### Crystals of space group P-3m1: mean nearest-neighbour distance and electronic permittivity

Calculations with PBEsol in the unnamed plane-wave code gave the mean nearest-neighbour distance and electronic permittivity of the 11 crystals of space group P-3m1 in this table.

```
crystal       mean nearest-neighbour distance (Å)  electronic relative permittivity
Cs3Sr2PbCl9                                3.0297                               2.9
Ba2SrF6                                    2.5598                               2.4
SrCd2F6                                    2.3268                               2.7
Ba3SrNb2O9                                 2.1575                               4.6
Ba3Ti2SnO9                                 2.1500                               5.7
Ba2Ti3PbO9                                 2.1382                               7.3
Rb4TaGaF12                                 2.0975                               2.1
BaSrCa2Nb2O9                               2.0922                               4.0
MgHfIn2O6                                  2.0886                               4.9
K2TiF6                                     2.0804                               2.3
MgBe2N2                                    1.8505                               4.7
```

Across this table, electronic permittivity and mean nearest-neighbour distance vary without a clear connection. Ba2Ti3PbO9 has the highest electronic permittivity in the table, 7.3. Rb4TaGaF12 has the lowest electronic permittivity, 2.1.